All values of maximum zone-centre phonon frequency without LO shift, Fermi velocity, mean nearest-neighbour distance and minimum optical phonon frequency in the table refer to 7 crystals that contain cobalt and were computed with VASP 6.6.1 at the PBE level.

| crystal | max. phonon at Γ, no LO shift (cm⁻¹) | mean Fermi velocity (×10⁵ m/s) | mean nearest-neighbour distance (Å) | min. optical phonon at Γ (cm⁻¹) |
|---|---|---|---|---|
| Co2PBr (P-6m2) | 402.65 | 2.070 | 2.353 | 37.0 |
| CoCu (NiAs type) | 259.16 | 3.180 | 2.494 | 82.4 |
| TaCoRu2 (P4/mmm) | 210.81 | 3.620 | 2.700 | 119.1 |
| TaCoIrRu (Pmmm) | 204.67 | 3.858 | 2.694 | 119.3 |
| NbCoRu2 (P4/mmm) | 214.22 | 3.683 | 2.696 | 133.7 |
| AlCoCu (I4mm) | 312.94 | 3.947 | 2.458 | 196.5 |
| MnAlCoSi (F-43m) | 366.86 | 3.118 | 2.441 | 238.8 |

Across the table, the maximum zone-centre phonon frequency without LO shift generally runs opposite to the mean nearest-neighbour distance: where the mean nearest-neighbour distance is larger, the maximum zone-centre phonon frequency without LO shift is usually lower. For TaCoRu2 and TaCoIrRu the tendency does not hold. With 2.700 Å, the mean nearest-neighbour distance of TaCoRu2 is larger than the 2.694 Å of TaCoIrRu, yet its maximum zone-centre phonon frequency without LO shift, 210.81 cm⁻¹, is higher than 204.67 cm⁻¹. The largest mean nearest-neighbour distance in the table is found for TaCoRu2, at 2.700 Å, and the smallest for Co2PBr, at 2.353 Å.